Calculations with MACE-MPA-0 in MACE give the volume per atom, formation energy and bulk modulus for the 13 crystals of space group P-43m in the table below. The mean atomic mass is fixed by the composition, so it is given here without any calculation.

| crystal | volume per atom (Å³) | mean atomic mass (u) | formation energy (eV/atom) | bulk modulus (GPa) |
|---|---|---|---|---|
| LaZn3O4 | 14.87 | 49.88 | −1.8723 | 100 |
| ZnCd3O4 | 15.70 | 58.33 | −1.2331 | 99 |
| Mg4TeSe3 | 28.73 | 57.72 | −1.1579 | 46 |
| Rb4VS4 | 32.52 | 57.89 | −1.0524 | 9 |
| Hf4Ni4Si3Ge | 16.17 | 92.13 | −0.7591 | 159 |
| Y2Mg3P4 | 26.41 | 41.62 | −0.7062 | 60 |
| Rb4SeS4 | 35.84 | 61.01 | −0.6754 | 13 |
| Al4AsP3 | 21.29 | 34.47 | −0.5936 | 95 |
| In4AsP3 | 27.37 | 78.39 | −0.2344 | 65 |
| In4SbP3 | 28.85 | 84.25 | −0.1664 | 59 |
| In7Cu4Sn | 22.07 | 98.05 | −0.0075 | 55 |
| Si7Sn | 22.22 | 39.41 | 0.0784 | 81 |
| Si3Sn5 | 29.08 | 84.73 | 0.1425 | 59 |

As a rule of thumb, a larger volume per atom goes with a lower bulk modulus in this table, with some exceptions. In4AsP3 and In7Cu4Sn go against this. Although In4AsP3 has the larger volume per atom of the two (27.37 Å³ and 22.07 Å³), its bulk modulus of 65 GPa is higher than the 55 GPa of In7Cu4Sn. The 3 crystals that contain silicon have a mean bulk modulus of 100 GPa, the others one of 60 GPa.